## Crystals of space group Pmmm: bulk modulus, maximum zone-centre phonon frequency without LO shift, mean nearest-neighbour distance and Young's modulus

Each row of the table is one of 12 crystals of space group Pmmm, and the columns give the bulk modulus, maximum zone-centre phonon frequency without LO shift, mean nearest-neighbour distance and Young's modulus. All values come from calculations with EAM, run in LAMMPS.

| crystal | bulk modulus (GPa) | max. phonon at Γ, no LO shift (cm⁻¹) | mean nearest-neighbour distance (Å) | Young's modulus (GPa) |
|---|---|---|---|---|
| Fe6Co5Ni | 177.18 | 310 | 2.4549 | 170.52 |
| Fe3Ni8Pt | 169.18 | 307 | 2.4926 | 173.93 |
| Fe3Co2Ni7 | 159.89 | 311 | 2.5031 | 173.39 |
| Fe2Ni2PdPt3 | 204.43 | 248 | 2.5971 | 149.21 |
| FeNiPdPt | 193.94 | 254 | 2.6027 | 143.65 |
| Fe2Ni3Au3 | 136.31 | 225 | 2.6052 | 85.34 |
| Fe2Co3Au3 | 164.28 | 229 | 2.6145 | 130.73 |
| FeCoPt2 | 224.30 | 240 | 2.6170 | 169.09 |
| Al5Cu | 90.23 | 291 | 2.7509 | 89.50 |
| PdPt3 | 282.08 | 183 | 2.7530 | 179.20 |
| TiTaW6 | 259.60 | 283 | 2.7562 | 330.05 |
| TiTaW2 | 209.30 | 282 | 2.7889 | 249.69 |

There is a tendency, with some exceptions, for the Young's modulus to be higher in crystals where the bulk modulus is higher. Compare FeNiPdPt with Fe3Co2Ni7. Although FeNiPdPt has the higher bulk modulus (193.94 GPa, against 159.89 GPa for Fe3Co2Ni7), its Young's modulus of 143.65 GPa is lower than the 173.39 GPa of Fe3Co2Ni7. Averaged over the 8 crystals that contain iron, the Young's modulus is 149.48 GPa. For the remaining crystals the mean is 212.11 GPa. TiTaW6 has the highest Young's modulus in this set, 330.05 GPa, while Fe2Ni3Au3 has the lowest, 85.34 GPa.